For 8 crystals of space group P4/mmm that contain arsenic, the table gives density of states near the Fermi level, lattice parameter a and formation energy as calculated with PBE in GPAW. Not all of these crystals are known to exist outside calculations. Results of this kind do not show which ones can be made.

```
crystal      DOS within 0.2 eV of the Fermi level (states/eV per atom)   a (Å)  formation energy (eV/atom)
NaHg4As3                                                          0.30  5.3758                       0.024
CsHg4As3                                                          0.31  4.8226                      -0.018
AlPbAsSe                                                          0.24  4.1184                      -0.173
InPt5As                                                           0.17  4.0594                      -0.332
Li2Mg3As2Te                                                       0.26  4.0096                      -0.559
ZnPt5As                                                           0.46  3.9578                      -0.300
Li2Mg3As2Se                                                       0.20  3.9066                      -0.707
Li2Mg3As2S                                                        0.19  3.8624                      -0.760
```

- The formation energy and the lattice parameter a tend to rise together: a crystal whose formation energy is higher usually has a larger lattice parameter a.
- Against the trend, the lattice parameter a of ZnPt5As (3.9578 Å) is smaller than that of InPt5As (4.0594 Å), even though the formation energy of ZnPt5As is higher, -0.300 eV/atom against -0.332 eV/atom.
- At the top of the range, NaHg4As3 reaches a lattice parameter a of 5.3758 Å. At the bottom stands Li2Mg3As2S with 3.8624 Å.